Below are the volume per atom and elastic constant C11 of 14 crystals of space group R-3m that contain oxygen. All values come from calculations with SevenNet-0 in SevenNet 0.13.0.

\begin{tabular}{lrr}
\hline
crystal & volume per atom (Å³) & C11 (GPa) \\
\hline
Ca2TeO & 22.9 & 57 \\
Eu2SeO & 22.3 & 86 \\
K2Al2SO3 & 20.1 & 137 \\
Au2ClO3 & 16.1 & 75 \\
Ba2Pt3O8 & 16.0 & 145 \\
Sr2Ir3O8 & 14.4 & 190 \\
MgHgO2 & 13.9 & 136 \\
LiBiO2 & 13.7 & 105 \\
Ca2Ir3O8 & 13.4 & 190 \\
CuScO2 & 13.0 & 181 \\
MgPtO2 & 11.7 & 96 \\
AlAgO2 & 11.4 & 264 \\
Zr3HfO8 & 11.3 & 350 \\
Mg2Al3GaO8 & 10.0 & 312 \\
\hline
\end{tabular}

With 350 GPa, the elastic constant C11 of Zr3HfO8 is the highest in the table. The elastic constant C11 of Ca2TeO, 57 GPa, is the lowest. As a tendency, a higher elastic constant C11 goes with a smaller volume per atom. A few crystals may depart from it.

An exception can be seen in Sr2Ir3O8 and MgPtO2. With an elastic constant C11 of 190 GPa against 96 GPa, Sr2Ir3O8 has the higher elastic constant C11, and still its volume per atom is larger: 14.4 Å³ against 11.7 Å³ for MgPtO2. Averaged over the 3 crystals that contain aluminium, the elastic constant C11 comes to 238 GPa, compared with 146 GPa for the rest.